### Minimum direct gaps of crystals of three elements

What follows is a table of minimum direct gaps for 16 crystals of three elements, computed with GLLB-SC in GPAW. The structures were not relaxed with the same method. That step had been done with PBEsol beforehand. I should add that the mean atomic mass was not calculated in the runs. You get it from the formula alone.

| crystal | structure | minimum direct gap (eV) | mean atomic mass (u) |
|---|---|---|---|
| NaNO3 | R-3c | 5.9 | 17.0 |
| Al3GaO6 | R-3 | 7.8 | 24.7 |
| ZnSO4 | I-4 | 8.6 | 26.9 |
| YAlO3 | R-3 | 8.6 | 32.8 |
| ZrTiO4 | I4_1/a | 5.7 | 33.8 |
| RbAsF6 | R-3 | 9.0 | 34.3 |
| Sc2InN3 | C2/m | 3.5 | 41.1 |
| Y2AlN3 | Immm | 2.7 | 41.1 |
| WSiO5 | Pm | 4.3 | 41.7 |
| HfTiO4 | Pmma | 6.0 | 48.4 |
| W3MoO12 | P4mm | 1.8 | 52.5 |
| SrWO4 | I4_1/a | 6.8 | 55.9 |
| CdZnS2 | P-4m2 | 2.8 | 60.5 |
| CaGa2As2 | P2_1/c | 2.0 | 65.9 |
| CdHgS2 | P6_3mc | 1.0 | 94.3 |
| MgCd2Te3 | I-4m2 | 2.3 | 105.3 |

The minimum direct gap and the mean atomic mass mostly move in opposite directions here, with a larger minimum direct gap usually meaning a lower mean atomic mass. Compare RbAsF6 with NaNO3: the minimum direct gap is 9.0 eV for RbAsF6 and 5.9 eV for NaNO3, so RbAsF6 has the larger minimum direct gap. Even so, its mean atomic mass of 34.3 u is higher than the 17.0 u of NaNO3. SrWO4 and Sc2InN3 go against the trend as well. The minimum direct gap of SrWO4 is larger (6.8 eV compared with 3.5 eV), but its mean atomic mass (55.9 u) is higher than that of Sc2InN3 (41.1 u). If you separate out the 3 crystals that contain cadmium, their mean minimum direct gap is 2.0 eV, compared with 5.6 eV for the rest. The minimum direct gap is largest for RbAsF6 (9.0 eV) and smallest for CdHgS2 (1.0 eV).